**Notes on change in volume per atom and distance to the site's neighbours in scandium-doped crystals**

Below are 7 scandium-doped crystals with their change in volume per atom and distance to the site's neighbours. All values were calculated in UPET at the PET-OMat-S+D3(BJ) level.

<table>
<tr><th>crystal</th><th>crystal structure</th><th>defect</th><th>change in volume (%)</th><th>mean distance to neighbours (Å)</th></tr>
<tr><td>TaP</td><td>I4_1md</td><td>Sc-doped, cell of 36 atoms</td><td>0.6</td><td>2.5476</td></tr>
<tr><td>ZrHf2Se6</td><td>P-3m1</td><td>Sc-doped, cell of 36 atoms</td><td>-0.3</td><td>2.6808</td></tr>
<tr><td>GaN</td><td>wurtzite</td><td>Sc-doped, cell of 36 atoms</td><td>1.3</td><td>2.0605</td></tr>
<tr><td>WSe2</td><td>P6_3/mmc</td><td>Sc-doped, −4.5% biaxial strain in the (0001) plane, cell of 24 atoms</td><td>0.1</td><td>2.5743</td></tr>
<tr><td>SrTiO3</td><td>I4/mcm</td><td>Sc-doped, cell of 40 atoms</td><td>1.7</td><td>2.0600</td></tr>
<tr><td>MoSeS</td><td>P-6m2</td><td>Sc-doped, cell of 24 atoms</td><td>0.8</td><td>2.4982</td></tr>
<tr><td>WMoSe2S2</td><td>P3m1</td><td>Sc-doped, cell of 24 atoms</td><td>1.1</td><td>2.5441</td></tr>
</table>

In crystals whose distance to the site's neighbours is larger, the change in volume per atom is mostly smaller. Compare Sc-doped WMoSe2S2 with Sc-doped MoSeS: Sc-doped WMoSe2S2 has the larger distance to the site's neighbours (2.5441 Å against 2.4982 Å) but the larger change in volume per atom (1.1 % against 0.8 %). Split by whether they contain selenium: 4 crystals do, with a mean distance to the site's neighbours of 2.5743 Å, and the rest average 2.2227 Å. The largest distance to the site's neighbours in the table is that of Sc-doped ZrHf2Se6 (2.6808 Å), the smallest that of Sc-doped SrTiO3 (2.0600 Å).